The following table summarises the density of states near the Fermi level, change in volume per atom, substitution energy and distance to the site's neighbours obtained so far for 12 nitrogen-doped crystals that contain carbon. Every value comes from a calculation with PBE, run in the unnamed code.

```
crystal     crystal structure                     defect  DOS within 0.4 eV of the Fermi level (states/eV per atom)  change in volume (%)  substitution energy (eV)  mean distance to neighbours (Å)
Si3GeC2                 I-4m2  N-doped, cell of 30 atoms                                                        0.2                -0.713                     0.056                             1.93
Ti8C5                    R-3m  N-doped, cell of 26 atoms                                                        0.5                -0.681                    -1.917                             2.15
Ti3WC2                   Ima2  N-doped, cell of 24 atoms                                                        0.7                -0.671                    -1.107                             2.10
NbSiC2                   P3m1  N-doped, cell of 32 atoms                                                        0.3                -0.654                    -1.217                             1.94
Ti3NbAl2C2               P3m1  N-doped, cell of 32 atoms                                                        0.4                -0.567                    -1.402                             2.14
TaSiC2                   P3m1  N-doped, cell of 48 atoms                                                        0.2                -0.393                    -0.902                             1.98
Hf2W2C3                  R-3m  N-doped, cell of 28 atoms                                                        0.4                -0.188                    -0.636                             2.23
Ta3AlC2              P6_3/mmc  N-doped, cell of 48 atoms                                                        0.2                -0.134                    -0.321                             2.22
La6In2CO               P4/mmm  N-doped, cell of 40 atoms                                                        0.7                 0.307                     2.796                             2.56
SnC                      P3m1  N-doped, cell of 24 atoms                                                        0.2                 0.322                    -0.003                             1.53
Si2GeC                   P3m1  N-doped, cell of 36 atoms                                                        0.2                 0.587                     0.031                             2.07
Si3Ge2SnC2               P3m1  N-doped, cell of 32 atoms                                                        0.1                 2.423                    -1.464                             1.68
```

The distance to the site's neighbours ranges from 1.53 Å for N-doped SnC up to 2.56 Å for N-doped La6In2CO. The table suggests that a larger distance to the site's neighbours goes, more often than not, with a higher density of states near the Fermi level. Against this trend, N-doped Hf2W2C3 combines a larger distance to the site's neighbours than N-doped Ti3WC2 (2.23 Å versus 2.10 Å) with a density of states near the Fermi level that is lower (0.4 states/eV per atom versus 0.7 states/eV per atom). Likewise, N-doped Ta3AlC2 does not follow the pattern when set beside N-doped NbSiC2. Its distance to the site's neighbours is larger (2.22 Å compared with 1.94 Å), while its density of states near the Fermi level is lower (0.2 states/eV per atom compared with 0.3 states/eV per atom). Although the distance to the site's neighbours of N-doped Ti3WC2 (2.10 Å) is very close to that of N-doped Si2GeC (2.07 Å), the two differ clearly in density of states near the Fermi level, with 0.7 states/eV per atom against 0.2 states/eV per atom. Each defect is treated as neutral, and its energy is calculated for atoms exchanged with the pure elements.